Table of point defects in crystals that contain arsenic with maximum gap near the Fermi level and change in volume per atom

The table lists maximum gap near the Fermi level and change in volume per atom for 11 point defects in crystals that contain arsenic. I calculated all values with PBEsol in the unnamed plane-wave code.

```
crystal	crystal structure	defect	max. gap near the Fermi level (eV)	change in volume (%)
CsAs4F13	I-4	S-doped, cell of 36 atoms	3.0	7.521
AlGa5As3P3	Pm	Bi-doped, cell of 24 atoms	0.6	2.942
Al2Ga3As5	R3m	Sb-doped, cell of 40 atoms	0.7	1.231
GaAs	wurtzite	Sb-doped, cell of 48 atoms	0.4	1.023
Al2Ga4AsP5	Pmm2	6.25% Cd	1.2	0.775
FeAsS	P2_1/c	Se-doped, cell of 36 atoms	0.6	0.425
AgHgAsS3	Cc	5.56% P	0.9	-0.182
BeSnAs2	I-42d	10% In	0.6	-0.190
Cd2As3I	C2/c	Te-doped, cell of 36 atoms	0.7	-1.333
Al2AsP	P3m1	C-doped, cell of 48 atoms	1.0	-2.254
AlAs	wurtzite	O-doped, cell of 48 atoms	0.5	-2.589
```

In this table the change in volume per atom does not follow the maximum gap near the Fermi level in any clear way. The change in volume per atom ranges from −2.589 % for O-doped AlAs to 7.521 % for S-doped CsAs4F13.